Crystals of two elements: formation energy and mean nearest-neighbour distance

For 8 crystals of two elements, the table gives the formation energy and mean nearest-neighbour distance. These are calculated values, obtained with PET-MAD-S 1.6 in UPET. Unlike the other columns, the mean atomic mass needs no calculation of this kind, since the formula alone fixes it.

| crystal | formation energy (eV/atom) | mean nearest-neighbour distance (Å) | mean atomic mass (u) |
|---|---|---|---|
| NbW5 (Cmmm) | -0.019 | 2.741 | 168.7 |
| AuPd (R-3m) | -0.050 | 2.824 | 151.7 |
| Zn2Bi (I4_1/amd) | 0.199 | 2.935 | 113.2 |
| NbPd2 (Immm) | -0.443 | 2.779 | 101.9 |
| MoAs2 (C2/m) | -0.300 | 2.550 | 81.9 |
| CuSe (zinc blende) | -0.202 | 2.352 | 71.3 |
| Ca2C (antifluorite) | 0.209 | 2.704 | 30.7 |
| BP (NiAs type) | 0.945 | 2.173 | 20.9 |

The mean nearest-neighbour distance is largest for Zn2Bi, at 2.935 Å, and smallest for BP, at 2.173 Å. There is a tendency for the mean nearest-neighbour distance and the mean atomic mass to rise together: crystals with a larger mean nearest-neighbour distance usually have a higher mean atomic mass. Zn2Bi and NbW5 go against this. Although Zn2Bi has the larger mean nearest-neighbour distance of the two (2.935 Å and 2.741 Å), its mean atomic mass of 113.2 u is lower than the 168.7 u of NbW5.